Listed here are 15 crystals that contain niobium together with their volume per atom and minimum direct gap, as calculated in the unnamed plane-wave code at the PBEsol level.

| crystal | volume per atom (Å³) | minimum direct gap (eV) |
|---|---|---|
| NbSbO4 (Cmmm) | 13.3 | 0.462 |
| TaNbS5 (P1) | 22.4 | 0.473 |
| NbAsS4 (I-4) | 25.8 | 0.498 |
| Li2NbVO6 (P4/m) | 10.3 | 0.998 |
| Sr2NbAlO6 (P4/mmm) | 11.9 | 1.143 |
| Cs2TaNbO6 (P4/mmm) | 13.7 | 1.342 |
| NbPb2BiO6 (Amm2) | 16.8 | 1.768 |
| NbSbO4 (Pna2_1) | 13.4 | 2.716 |
| Ta3NbO10 (Amm2) | 17.2 | 2.773 |
| TaNbO5 (P1) | 12.7 | 2.799 |
| RbNbWO6 (Imma) | 15.5 | 3.029 |
| KNbWO6 (Imma) | 15.4 | 3.042 |
| LuNbO4 (P2/c) | 11.6 | 3.595 |
| LaNbO4 (C2/m) | 16.5 | 3.654 |
| LaNbO4 (I4_1/a) | 13.8 | 4.253 |

The volume per atom is largest for NbAsS4, at 25.8 Å³, and smallest for Li2NbVO6, at 10.3 Å³. The minimum direct gap and the volume per atom do not appear to be related in any consistent way here.